The table lists the bulk modulus, elastic constant C11 and formation energy of 10 crystals of four elements. All values were calculated with PET-OMat-S+D3(BJ) in UPET.

| crystal | bulk modulus (GPa) | C11 (GPa) | formation energy (eV/atom) |
|---|---|---|---|
| Cs2ZnPbBr6 (I4/m) | 25 | 33 | -1.511 |
| YScInN3 (P3m1) | 176 | 339 | -1.285 |
| Sc2Al3InN6 (P31m) | 159 | 253 | -1.274 |
| CsRbSn2I6 (P4/mmm) | 18 | 43 | -1.192 |
| AlGa4InN6 (R3) | 169 | 315 | -0.657 |
| Zn3HgSeS3 (P3m1) | 66 | 99 | -0.623 |
| Al7GaTe4Se4 (R3m) | 27 | 77 | -0.430 |
| Al2GaSbP2 (I-4m2) | 71 | 128 | -0.290 |
| AlGa2In3As6 (P3m1) | 61 | 101 | -0.215 |
| Al2Ga4Sb3As3 (P3m1) | 59 | 108 | -0.185 |

The bulk modulus tends to follow the elastic constant C11. When the elastic constant C11 is higher, the bulk modulus is mostly higher. An exception is Al2Ga4Sb3As3. Its elastic constant C11 of 108 GPa is higher than the 99 GPa of Zn3HgSeS3. Its bulk modulus of 59 GPa is lower than the 66 GPa of Zn3HgSeS3. The 3 crystals that contain nitrogen have a mean bulk modulus of 168 GPa. The others have a mean of 47 GPa.